Each row gives the calculated volume per atom and net spin moment per atom of one of 10 crystals of space group Fd-3m (PBE, VASP).

```
crystal    volume per atom (Å³)  net moment per atom (μB)
Mn4Fe2B                   10.77                      0.75
Ta3Al2NiB                 14.44                      0.00
Zn6Co7Ge2                 12.48                      0.03
Ta3Ga2NiB                 14.37                      0.00
Cr2Mo4B                   13.52                      0.00
Mn3Ni2Si                  12.66                      1.85
Co2Mo4C                   12.78                      0.10
Cr3Fe3C                   10.35                      0.19
Fe4Ru8B                   12.76                      0.03
Mn6W6C                    12.74                      0.00
```

At the extremes of volume per atom stand Ta3Al2NiB with 14.44 Å³ and Cr3Fe3C with 10.35 Å³. Crystals with a larger volume per atom mostly have a smaller net spin moment per atom. The trend fails for Mn3Ni2Si against Cr3Fe3C. With the larger volume per atom (12.66 Å³ against 10.35 Å³), Mn3Ni2Si has the larger net spin moment per atom (1.85 μB against 0.19 μB). A further exception concerns Co2Mo4C and Mn6W6C. Although the volume per atom of Co2Mo4C is larger (12.78 Å³ against 12.74 Å³), its net spin moment per atom is larger (0.10 μB against 0.00 μB).